We compute the band gaps of 10 crystals of space group I-4m2 with PBE0, using VASP, and collect the results in the table below. Before computing these values, we optimize the structures with PBEsol. The mean atomic mass column reflects the composition only and is not a result of the calculations.

| crystal | mean atomic mass (u) | band gap (eV) |
|---|---|---|
| Zn5Te3Se2 | 86.8 | 2.641 |
| AlGa4SbAs4 | 72.7 | 1.834 |
| Ga2InB2As5 | 65.0 | 1.632 |
| YTaO4 | 55.6 | 4.753 |
| AlB2As3 | 45.6 | 1.997 |
| Ga2InB2P5 | 43.1 | 1.890 |
| Si9Sn | 37.1 | 1.497 |
| Sc2AlInN4 | 36.0 | 3.284 |
| Si5Ge | 35.5 | 1.766 |
| Ga2InB2N5 | 34.6 | 3.671 |

The band gap and the mean atomic mass show no clear relation in this table.